# Calculated mean nearest-neighbour distance, work function and density of states near the Fermi level for films with (0001) faces

For 10 films with (0001) faces, we calculated the mean nearest-neighbour distance, work function and density of states near the Fermi level with PBEsol, using VASP. The results are given below.

\begin{tabular}{lrrrrr}
\hline
crystal & crystal structure & film & mean nearest-neighbour distance (Å) & work function (eV) & DOS within 0.2 eV of the Fermi level (states/eV per atom) \\
\hline
Pr(0001) & – & 8 Å, Pr at the surface & 3.114 & 3.435 & 6.13 \\
Ti3Pb(0001) & P6\_3/mmc & 7.1 Å & 2.848 & 4.231 & 2.00 \\
CuRu(0001) & – & 8 Å, Ru at the surface & 2.523 & 5.651 & 1.38 \\
Zr3Ti2(0001) & – & 13 Å, Ti at the surface & 2.941 & 3.981 & 1.37 \\
WPb2(0001) & P6\_222 & 5.0 Å & 2.794 & 4.106 & 0.99 \\
TaSi2(0001) & P6\_222 & 13.1 Å & 2.574 & 4.269 & 0.64 \\
VGaSb(0001) & P3\_112 & 4.6 Å & 2.514 & 4.257 & 0.57 \\
AlAg(0001) & – & 10 Å, Al at the surface & 2.802 & 4.176 & 0.36 \\
Cu(0001) & – & 8 Å, Cu at the surface & 2.506 & 4.907 & 0.36 \\
Cu3Au2(0001) & – & 10 Å, Au at the surface & 2.514 & 4.990 & 0.31 \\
\hline
\end{tabular}

The work function spans from 3.435 eV for Pr(0001) to 5.651 eV for CuRu(0001). Crystals with a larger mean nearest-neighbour distance tend to have a smaller work function. Ti3Pb(0001) departs from this trend. Its mean nearest-neighbour distance is larger than that of WPb2(0001) (2.848 Å against 2.794 Å), yet its work function is larger (4.231 eV against 4.106 eV). For the 3 crystals that contain copper, the mean work function is 5.183 eV. The remaining crystals average 4.065 eV. Although their mean nearest-neighbour distance is almost equal, at 2.523 Å for CuRu(0001) and 2.514 Å for VGaSb(0001), the two differ clearly in work function: 5.651 eV against 4.257 eV.